### Crystals of space group Fm-3m that contain tin: volume per atom and density

This brief covers 8 crystals of space group Fm-3m that contain tin. Their volume per atom and density were calculated with r2SCAN, run in VASP 6.6.1. The mean atomic mass is fixed by the formula and does not depend on the calculations.

| crystal | mean atomic mass (u) | volume per atom (Å³) | density (g/cm³) |
|---|---|---|---|
| Cs2SnI6 | 127.33 | 46.1 | 4.585 |
| SnTe3 | 125.38 | 29.0 | 7.174 |
| Sn3Se | 108.78 | 25.4 | 7.098 |
| MnSn3 | 102.77 | 24.7 | 6.914 |
| SnF3 | 43.93 | 20.6 | 3.541 |
| Nb3Sn | 99.36 | 18.7 | 8.828 |
| Si3Sn | 50.74 | 18.0 | 4.678 |
| Ni3Sn | 73.70 | 12.7 | 9.674 |

Cs2SnI6 has the largest volume per atom (46.1 Å³), while Ni3Sn has the smallest volume per atom (12.7 Å³). As a tendency, a larger volume per atom goes with a higher mean atomic mass. For SnF3 and Ni3Sn the order is different: SnF3 has the larger volume per atom (20.6 Å³ versus 12.7 Å³), while its mean atomic mass (43.93 u) is lower than that of Ni3Sn (73.70 u).